Shear modulus, mean nearest-neighbour distance, longitudinal speed of sound and elastic constant C13 for crystals that contain strontium

For 6 crystals that contain strontium, the shear modulus, mean nearest-neighbour distance, longitudinal speed of sound and elastic constant C13 were calculated in UPET 0.3.1 at the PET-MAD-S 1.6 level and are listed in the table.

```
crystal,structure,shear modulus (GPa),mean nearest-neighbour distance (Å),longitudinal speed of sound (km/s),C13 (GPa)
Sr2Ag2BiAs,P-6m2,27.12,2.9539,3.461,20.6
SrPbCl4,R-3m,13.64,3.0285,3.741,35.0
BaSrCl4,P4/mmm,13.51,3.0724,4.018,21.4
BaSrF4,P4/nmm,31.14,2.5785,4.824,46.4
Sr3V2O8,R-3m,39.12,1.8835,5.629,66.5
Sr3P2O8,R-3m,47.79,1.7597,5.961,55.9
```

Sorted by shear modulus, the crystals stand in exactly the reverse order of the one by mean nearest-neighbour distance. The mean nearest-neighbour distance is largest for BaSrCl4 and smallest for Sr3P2O8, with values of 3.0724 Å and 1.7597 Å.